### Crystals that contain tin and their band gaps

The table that follows gathers 9 crystals that contain tin together with their band gaps. The values are not measured but calculated, with r2SCAN+rVV10 as implemented in VASP. The geometries come from an earlier relaxation with rev-vdW-DF2. Note that only the mean atomic mass is not calculated here: it is determined by the formula.

```
crystal             band gap (eV)  mean atomic mass (u)
ZnSnO2 (Cmc2_1)             1.135                 54.02
WSn3Te5Se3 (P3m1)           0.000                117.91
MgSnO2 (P4/nmm)             2.198                 43.75
WSnSe4 (Pmn2_1)             0.000                103.07
Zn2SnTe2Se (P3m1)           0.000                 97.27
Zn2Cd3Sn3O8 (P4mm)          0.000                 59.51
ZnSnSeS (P-6m2)             1.091                 73.78
ZnGeSn2O4 (Cm)              1.257                 54.93
Ge3SnCl8 (P-6m2)            2.134                 51.68
```

On the whole, crystals with a higher mean atomic mass have a smaller band gap, although there are exceptions. A counterexample: ZnSnSeS (mean atomic mass 73.78 u, band gap 1.091 eV) and Zn2Cd3Sn3O8 (mean atomic mass 59.51 u, band gap 0.000 eV). The mean atomic mass of ZnSnSeS is higher, yet its band gap is larger.